# Maximum atomic spin moment, change in volume per atom and distance to the site's neighbours of point defects in crystals that contain sulfur

A table of 6 point defects in crystals that contain sulfur is given below, with the maximum atomic spin moment, change in volume per atom and distance to the site's neighbours of each. These quantities were computed with PBEsol, and Quantum ESPRESSO was used for the calculations.

| crystal | crystal structure | defect | max. spin moment of an atom (μB) | change in volume (%) | mean distance to neighbours (Å) |
|---|---|---|---|---|---|
| LaSO | Cmce | 12.5% N | 0.317 | -1.8 | 1.663 |
| CaS | rock salt | 6.25% P | 0.412 | 0.6 | 2.848 |
| TaCu3S4 | P-43m | Co-doped, cell of 32 atoms | 1.553 | -0.3 | 2.252 |
| VMnCS | P3m1 | 12.5% N | 1.945 | -0.4 | 2.112 |
| MnSO4 | Cmcm | 12.5% N | 3.627 | -5.2 | 1.546 |
| MnS | rock salt | Fe-doped, cell of 32 atoms | 3.775 | -0.4 | 2.446 |

The distance to the site's neighbours ranges from 1.546 Å for MnSO4 with 12.5% N to 2.848 Å for CaS with 6.25% P. A larger distance to the site's neighbours mostly goes with a larger change in volume per atom in this table, but not in every case. Not all crystals follow the trend, as Fe-doped MnS and Co-doped TaCu3S4 show. The distance to the site's neighbours is larger for Fe-doped MnS (2.446 Å versus 2.252 Å), but the change in volume per atom of Fe-doped MnS, -0.4 %, is smaller than that of Co-doped TaCu3S4, -0.3 %.